The data set covers 11 silicon vacancies in crystals that contain oxygen. Their outward shift of the neighbours and gap between filled and empty levels are computed values, from r2SCAN calculations run in the unnamed plane-wave code.

| crystal | crystal structure | defect | mean outward shift of neighbours (Å) | gap between filled and empty levels (eV) |
|---|---|---|---|---|
| TiSi2O6 | C222 | Si vacancy, cell of 35 atoms | -0.3 | 3.00 |
| SnSiO4 | C222_1 | Si vacancy, cell of 23 atoms | -0.3 | 1.23 |
| ThHfSi2O8 | I-4m2 | Si vacancy (site 1 of 2), cell of 35 atoms | -0.2 | 3.39 |
| Si3GeO8 | C2 | Si vacancy (site 2 of 2), cell of 23 atoms | -0.2 | 1.11 |
| LaTaSi2O8 | I-4m2 | Si vacancy (site 2 of 2), cell of 47 atoms | -0.2 | 2.59 |
| SiO2 | P6_322 | Si vacancy, cell of 35 atoms | 0.1 | 0.00 |
| Si2GeSnO8 | Cmmm | Si vacancy, cell of 23 atoms | 0.2 | 0.00 |
| Zn2SiO4 | I-42d | Si vacancy, cell of 27 atoms | 0.2 | 1.08 |
| MgSiO3 | R3c | Si vacancy, cell of 39 atoms | 0.2 | 0.00 |
| YScSi2O7 | C2 | Si vacancy, cell of 32 atoms | 0.2 | 0.70 |
| Si3SnO8 | Immm | Si vacancy (site 1 of 2), cell of 47 atoms | 0.2 | 0.00 |

There is a broad tendency for a larger outward shift of the neighbours to go with a smaller gap between filled and empty levels. The trend does not hold for the Si vacancy in Zn2SiO4 and the Si vacancy in SiO2. Although the Si vacancy in Zn2SiO4 has the larger outward shift of the neighbours of the two (0.2 Å versus 0.1 Å), its gap between filled and empty levels of 1.08 eV is larger than that of the Si vacancy in SiO2 (0.00 eV).